We calculated the mean nearest-neighbour distance and density of 12 crystals that contain arsenic with PBE, using VASP, and the results are collected in the table. The mean atomic mass in the table is taken from the formula rather than from the calculations.

| crystal | structure | mean nearest-neighbour distance (Å) | mean atomic mass (u) | density (g/cm³) |
|---|---|---|---|---|
| La2Be3As2P2 | Amm2 | 2.351 | 57.4 | 4.10 |
| Mg2ZnAs2 | P-4m2 | 2.611 | 52.8 | 4.35 |
| Al2In3Sb2As3 | R3m | 2.635 | 86.7 | 4.83 |
| Al2BiAs | R3m | 2.565 | 84.5 | 4.99 |
| Ga2InSbAs2 | P3m1 | 2.572 | 87.6 | 5.22 |
| Cu4SnAs10 | R3m | 2.408 | 74.8 | 5.37 |
| Al4In4Bi3As5 | Imm2 | 2.614 | 98.0 | 5.44 |
| CaNi2As2 | I4/mmm | 2.531 | 61.5 | 6.06 |
| In4SbAs3 | Cmmm | 2.884 | 100.7 | 6.66 |
| Lu2Sc2As3P | I4/mmm | 2.757 | 86.9 | 6.71 |
| HfAs | rock salt | 2.710 | 126.7 | 10.58 |
| Ta4AsBr | P4mm | 2.795 | 146.4 | 11.53 |

The highest density in the table belongs to Ta4AsBr, at 11.53 g/cm³, and the lowest to La2Be3As2P2, at 4.10 g/cm³. The mean atomic mass and the density tend to move together. A higher mean atomic mass usually comes with a higher density, but not in every case. Al2In3Sb2As3 does not fit this tendency: its mean atomic mass is higher than that of CaNi2As2 (86.7 u against 61.5 u), yet its density is lower (4.83 g/cm³ against 6.06 g/cm³). The density of Al2In3Sb2As3 is below that of CaNi2As2 even though its atoms are heavier on average. This is explained entirely by the volume per atom, which is 29.796 Å³ for Al2In3Sb2As3 and 16.842 Å³ for CaNi2As2, since density is mean atomic mass over that volume.